Each of the 6 films with (10-10) faces in this table has its surface energy and mean nearest-neighbour distance given, calculated with PET-OMat-S in UPET 0.3.1.

| crystal | crystal structure | film | surface energy (J/m²) | mean nearest-neighbour distance (Å) |
|---|---|---|---|---|
| ThGaRh(10-10) | P-62m | 12.3 Å | 1.3 | 2.7519 |
| InN(10-10) | wurtzite | 9.2 Å | 1.2 | 2.1200 |
| Ni(10-10) | hcp | 16.9 Å | 2.1 | 2.4501 |
| Ca3Ag3SbAs2(10-10) | P-62m | 12.5 Å | 0.8 | 2.8104 |
| Ni3Mo2P(10-10) | P6_3/mmc | 4.1 Å | 2.3 | 2.3283 |
| Ta2VC3(10-10) | P-3m1 | 10.8 Å | 3.0 | 2.0745 |

The mean nearest-neighbour distance ranges from 2.0745 Å for Ta2VC3(10-10) up to 2.8104 Å for Ca3Ag3SbAs2(10-10). Crystals with a higher surface energy mostly have a smaller mean nearest-neighbour distance. Compare Ni(10-10) and InN(10-10). The surface energy of Ni(10-10) is higher, 2.1 J/m² against 1.2 J/m², but its mean nearest-neighbour distance is larger: 2.4501 Å against 2.1200 Å.